**Point defects in crystals that contain germanium: maximum gap near the Fermi level, maximum shift of a host atom, defect formation energy and outward shift of the neighbours**

This page collects 10 point defects in crystals that contain germanium together with their maximum gap near the Fermi level, maximum shift of a host atom, defect formation energy and outward shift of the neighbours, which we calculated with PBEsol using GPAW.

```json
[
  {"crystal": "SiGe", "crystal structure": "Imm2", "defect": "Si-on-Ge antisite (site 5 of 5), cell of 30 atoms", "max. gap near the Fermi level (eV)": 0.358, "max. shift of a host atom (Å)": 0.039, "defect formation energy (eV)": 0.040, "mean outward shift of neighbours (Å)": -0.04},
  {"crystal": "Si3Ge4Sn", "crystal structure": "P-43m", "defect": "Si-on-Ge antisite, cell of 32 atoms", "max. gap near the Fermi level (eV)": 0.219, "max. shift of a host atom (Å)": 0.039, "defect formation energy (eV)": 0.029, "mean outward shift of neighbours (Å)": -0.04},
  {"crystal": "Si9Ge", "crystal structure": "R3m", "defect": "Ge-on-Si antisite (site 3 of 9), cell of 30 atoms", "max. gap near the Fermi level (eV)": 0.423, "max. shift of a host atom (Å)": 0.040, "defect formation energy (eV)": 0.056, "mean outward shift of neighbours (Å)": 0.04},
  {"crystal": "SiGe4", "crystal structure": "Imma", "defect": "Si-on-Ge antisite (site 4 of 4), cell of 30 atoms", "max. gap near the Fermi level (eV)": 0.249, "max. shift of a host atom (Å)": 0.040, "defect formation energy (eV)": 0.032, "mean outward shift of neighbours (Å)": -0.04},
  {"crystal": "Ti4PdPt3Ge4", "crystal structure": "P-43m", "defect": "Pd-on-Ge antisite, cell of 24 atoms", "max. gap near the Fermi level (eV)": 0.249, "max. shift of a host atom (Å)": 0.092, "defect formation energy (eV)": 2.559, "mean outward shift of neighbours (Å)": 0.09},
  {"crystal": "GeTe", "crystal structure": "R3m", "defect": "Ge vacancy, −1.5% biaxial strain in the (0001) plane, cell of 31 atoms", "max. gap near the Fermi level (eV)": 0.286, "max. shift of a host atom (Å)": 0.134, "defect formation energy (eV)": 0.537, "mean outward shift of neighbours (Å)": -0.01},
  {"crystal": "SiGe3N4O2", "crystal structure": "P1", "defect": "Ge vacancy (site 1 of 3), cell of 29 atoms", "max. gap near the Fermi level (eV)": 2.099, "max. shift of a host atom (Å)": 0.214, "defect formation energy (eV)": 10.222, "mean outward shift of neighbours (Å)": 0.06},
  {"crystal": "Ge3PbTe4", "crystal structure": "Cm", "defect": "Ge-on-Te antisite (site 3 of 3), cell of 24 atoms", "max. gap near the Fermi level (eV)": 0.234, "max. shift of a host atom (Å)": 0.301, "defect formation energy (eV)": 1.571, "mean outward shift of neighbours (Å)": -0.23},
  {"crystal": "SiGe3C4", "crystal structure": "Cm", "defect": "Ge-on-C antisite (site 2 of 4), cell of 32 atoms", "max. gap near the Fermi level (eV)": 0.947, "max. shift of a host atom (Å)": 0.313, "defect formation energy (eV)": 3.743, "mean outward shift of neighbours (Å)": 0.22},
  {"crystal": "CsRbGe2Br6", "crystal structure": "Pm", "defect": "Ge vacancy (site 2 of 2), cell of 29 atoms", "max. gap near the Fermi level (eV)": 1.649, "max. shift of a host atom (Å)": 1.766, "defect formation energy (eV)": 1.556, "mean outward shift of neighbours (Å)": -0.24}
]
```

On the whole, the defect formation energy follows the maximum shift of a host atom: where the maximum shift of a host atom is larger, the defect formation energy tends to be higher too. The tendency does not hold for the Ge vacancy in CsRbGe2Br6 and the Ge vacancy in SiGe3N4O2. Although the maximum shift of a host atom of the Ge vacancy in CsRbGe2Br6 is larger (1.766 Å against 0.214 Å), its defect formation energy is lower than that of the Ge vacancy in SiGe3N4O2 (1.556 eV against 10.222 eV). If we separate out the 6 crystals that contain silicon, their mean maximum shift of a host atom is 0.114 Å, against 0.573 Å for the remainder of the table.

All defects here are neutral, and the energies are given for atoms exchanged with the pure elements.